Table of band gaps for crystals that contain oxygen

Listed below are 14 crystals that contain oxygen with their band gaps, as obtained from WC calculations in Quantum ESPRESSO 7.5. Structures: relaxed with PBE prior to the calculations reported here. Mean atomic masses are taken from the formulas, not from the calculations.

```
crystal,structure,band gap (eV),mean atomic mass (u)
ZrHf2SnO8,Cmmm,2.572,57.9
BiVO4,I4_1/a,2.150,54.0
Ga2O3,Ia-3,2.111,37.5
V4AgBiO12,P-1,1.513,39.6
CaCu2O2,I4_1/amd,1.485,39.8
CsYTi2O6,P4/mmm,1.468,41.4
LaNbO4,P-4m2,1.326,49.3
MnNiO3,R-3,0.207,32.3
MgZn2Cu2O5,R3m,0.000,36.2
TiNbV2O8,Cmm2,0.000,30.9
InAuO,Cmme,0.000,109.3
VO2,rutile,0.000,27.6
CdPbO2,P4/mmm,0.000,87.9
Ca3SnO,Pm-3m,0.000,51.0
```

Between band gap and mean atomic mass there is no evident correlation here.